With PBEsol in the unnamed code, the formation energy, Poisson's ratio, shear modulus and density were calculated for 20 crystals that contain copper. The results are listed in the table.

\begin{tabular}{lrrrr}
\hline
crystal & formation energy (eV/atom) & Poisson's ratio & shear modulus (GPa) & density (g/cm³) \\
\hline
TiAl4Cu (I4/mmm) & -0.009 & 0.27 & 44 & 3.33 \\
CuAgSi4P6 (Cm) & -0.176 & 0.29 & 48 & 3.53 \\
Ga3CuP2Te2 (P-4m2) & -0.284 & 0.28 & 36 & 5.27 \\
Cu2GeSe2S (Cmc2\_1) & -0.253 & 0.32 & 31 & 5.39 \\
CdCu2SiSe4 (Ama2) & -0.256 & 0.37 & 19 & 5.44 \\
Ga3CuAs2Se2 (P-4m2) & -0.375 & 0.28 & 35 & 5.45 \\
Ba2CuAgO3 (Cm) & -1.612 & 0.34 & 17 & 5.51 \\
Ga2CuAgTe2S2 (C2) & -0.348 & 0.34 & 23 & 5.54 \\
ZnCu2PbSe2S2 (Fmm2) & -0.336 & 0.35 & 22 & 5.94 \\
Y4Cu4Se3SO4 (I4mm) & -2.042 & 0.31 & 42 & 6.29 \\
LiCu2 (CdI2 type) & 0.008 & 0.32 & 37 & 6.30 \\
CaCuBi (Pnma) & -0.491 & 0.26 & 31 & 7.51 \\
CuPdO2 (R-3m) & -0.471 & 0.38 & 47 & 7.68 \\
AlCoCu2 (P4mm) & -0.152 & 0.36 & 54 & 7.71 \\
LuCuO2 (R-3m) & -2.375 & 0.37 & 38 & 7.86 \\
CaCuAuSn2 (P2/m) & -0.433 & 0.35 & 23 & 7.98 \\
AlCu6Rh (P-6m2) & -0.086 & 0.35 & 59 & 8.86 \\
TiTaCu2 (Heusler) & 0.081 & 0.42 & 29 & 10.35 \\
Th8Cd3Cu (P422) & -0.040 & 0.33 & 29 & 11.42 \\
Cu4W (I4/m) & 0.369 & 0.41 & 38 & 11.86 \\
\hline
\end{tabular}

For these crystals, the shear modulus cannot be told from the formation energy. No clear relation is found. Of all entries, the shear modulus of AlCu6Rh is highest (59 GPa). That of Ba2CuAgO3 is lowest (17 GPa).